Minimum direct gaps of crystals that contain sulfur

The table lists minimum direct gaps for 11 crystals that contain sulfur, calculated with LDA in VASP. Before these calculations, each structure was relaxed with PBE. Unlike the other columns, the mean atomic mass is taken from the formula.

```
crystal    structure  minimum direct gap (eV)  mean atomic mass (u)
Zn6Te5S           Cm                     0.59                  88.5
CdPbSeS          R3m                     1.04                 107.7
AlCuS2         I-42d                     1.54                  38.7
SnPbTeS          R3m                     0.22                 121.4
Li2TaNbS6         R3                     0.87                  48.0
Hf2SeSCl4     P4/mmm                     0.76                  76.2
Zr3TiS8         Amm2                     0.44                  48.2
Li2ZnSnS4      I-42m                     1.55                  40.8
Hf4SeS7          R3m                     0.41                  84.8
Pb2SeS        P4/mmm                     0.21                 131.4
WS3          P-42_1m                     1.15                  70.0
```

- As the minimum direct gap rises, the mean atomic mass mostly falls.
- The trend does not hold for CdPbSeS and Zr3TiS8. CdPbSeS has the larger minimum direct gap, 1.04 eV against 0.44 eV, but its mean atomic mass is higher, 107.7 u against 48.2 u.
- The minimum direct gap ranges from 0.21 eV for Pb2SeS to 1.55 eV for Li2ZnSnS4.
- For the 3 crystals that contain lead, the minimum direct gap averages 0.49 eV. The remaining crystals average 0.91 eV.